Below are 9 point defects in crystals that contain tellurium with their defect formation energy, maximum shift of a host atom and outward shift of the neighbours, each calculated with PBEsol using GPAW 26.7.0.

| crystal | crystal structure | defect | defect formation energy (eV) | max. shift of a host atom (Å) | mean outward shift of neighbours (Å) |
|---|---|---|---|---|---|
| MnBi2Te4 | – | Te vacancy (next to 3 Mn), sheet, cell of 27 atoms | 2.243 | 0.37 | 0.166 |
| Zn2HgTe2Se | P3m1 | Zn vacancy (next to 3 Se and 1 Te), cell of 23 atoms | 1.848 | 0.23 | −0.066 |
| CdTe | wurtzite | Te-on-Cd antisite, cell of 36 atoms | 1.535 | 0.30 | 0.195 |
| ZrSiTe | P4/nmm | Si-on-Te antisite, cell of 24 atoms | 1.302 | 0.08 | −0.038 |
| La8Te | P-62m | La vacancy (13-fold site), cell of 26 atoms | 1.155 | 0.22 | −0.026 |
| BiSbTe3 | – | Sb-on-Te antisite (next to 3 Bi and 3 Sb), sheet, cell of 20 atoms | 1.122 | 0.17 | −0.061 |
| Ga2GeTe4 | – | Te vacancy (next to 6 Ga), sheet, cell of 27 atoms | 0.965 | 0.29 | 0.153 |
| GeTe | R3m | Te-on-Ge antisite, −1.6% biaxial strain in the (0001) plane, cell of 32 atoms | 0.770 | 0.20 | 0.122 |
| Ge2TeSe | Cm | Se-on-Te antisite (site 1 of 3), cell of 36 atoms | −0.323 | 0.13 | −0.068 |

The Te-on-Cd antisite in CdTe shows the largest outward shift of the neighbours in the table, at 0.195 Å, while the Se-on-Te antisite in Ge2TeSe shows the smallest outward shift of the neighbours, at −0.068 Å. A larger maximum shift of a host atom generally goes along with a larger outward shift of the neighbours in this table, although the trend is not strict. Compared with the Si-on-Te antisite in ZrSiTe, the Zn vacancy in Zn2HgTe2Se has a larger maximum shift of a host atom (0.23 Å against 0.08 Å) and still an outward shift of the neighbours that is smaller (−0.066 Å against −0.038 Å).

These energies describe neutral defects. The pure elements serve as the source and sink for exchanged atoms.